**Crystals of space group Pc: band gap, effective electron mass and mean nearest-neighbour distance**

Given: the band gap, effective electron mass and mean nearest-neighbour distance of 7 crystals of space group Pc, as calculated with PBE in the unnamed plane-wave code. The mean atomic mass needs no calculation of the crystal. The formula gives it.

| crystal | band gap (eV) | mean atomic mass (u) | electron mass (mₑ) | mean nearest-neighbour distance (Å) |
|---|---|---|---|---|
| AlGaSiO5 | 3.81 | 25.60 | 0.402 | 1.73 |
| TaAsP4O10 | 1.95 | 33.73 | 1.599 | 1.66 |
| TaSbP4O10 | 1.66 | 36.66 | 2.104 | 1.67 |
| TaBiP4O10 | 1.41 | 42.11 | 1.841 | 1.68 |
| ZrHfO4 | 3.81 | 55.62 | 1.629 | 2.09 |
| HfZn2SnN4 | 1.21 | 60.50 | 0.207 | 2.07 |
| Al2CuAgSe4 | 0.82 | 67.66 | 0.115 | 2.45 |

Al2CuAgSe4 has the largest mean nearest-neighbour distance in the table, 2.45 Å. TaAsP4O10 has the smallest mean nearest-neighbour distance, 1.66 Å. As a tendency, the mean atomic mass is higher where the mean nearest-neighbour distance is larger. AlGaSiO5 breaks this tendency: its mean nearest-neighbour distance is larger than that of TaSbP4O10 (1.73 Å against 1.67 Å), yet its mean atomic mass is lower (25.60 u against 36.66 u). The mean nearest-neighbour distance grows at every step along TaAsP4O10 1.66 Å, TaSbP4O10 1.67 Å, TaBiP4O10 1.68 Å, where one element moves down its group.

Whether all these crystals can be made is not shown by such calculations, and some of them exist only on paper.